## Maximum shift of a host atom and maximum gap near the Fermi level for point defects in crystals that contain silicon

Listed below are 8 point defects in crystals that contain silicon with their maximum shift of a host atom and maximum gap near the Fermi level. All values were calculated with r2SCAN, using VASP 6.6.1.

| crystal | crystal structure | defect | max. shift of a host atom (Å) | max. gap near the Fermi level (eV) |
|---|---|---|---|---|
| Si3As4 | P-43m | Si-on-As antisite, cell of 56 atoms | 0.1 | 0.20 |
| AlSiP3 | Pnma | P-on-Si antisite, cell of 40 atoms | 0.0 | 0.23 |
| SiGe7 | P-4m2 | Si interstitial, cell of 33 atoms | 0.2 | 0.28 |
| Si7Sn | P-43m | Si-on-Sn antisite, cell of 64 atoms | 0.2 | 0.47 |
| ZrSi5N8 | I-4 | N vacancy (next to 3 Si), cell of 27 atoms | 0.2 | 1.18 |
| Ti5SiN8 | I-4 | Si-on-Ti antisite (site 1 of 2), cell of 28 atoms | 0.2 | 1.40 |
| Si3N4 | P6_3/m | Si interstitial, cell of 29 atoms | 0.3 | 1.91 |
| Si3Sn3N8 | Pm | Si-on-Sn antisite (site 2 of 3), cell of 28 atoms | 0.4 | 2.09 |

As a rule, though with exceptions, a crystal with a larger maximum shift of a host atom here also has a larger maximum gap near the Fermi level. Not every pair follows the tendency. The Si-on-As antisite in Si3As4 has a larger maximum shift of a host atom than the P-on-Si antisite in AlSiP3 (0.1 Å and 0.0 Å), but its maximum gap near the Fermi level is smaller (0.20 eV and 0.23 eV). Among the crystals, the 4 that contain nitrogen average 1.65 eV in maximum gap near the Fermi level. The others average 0.29 eV. The Si-on-Sn antisite in Si3Sn3N8 has the largest maximum gap near the Fermi level in the table, at 2.09 eV, and the Si-on-As antisite in Si3As4 the smallest, at 0.20 eV.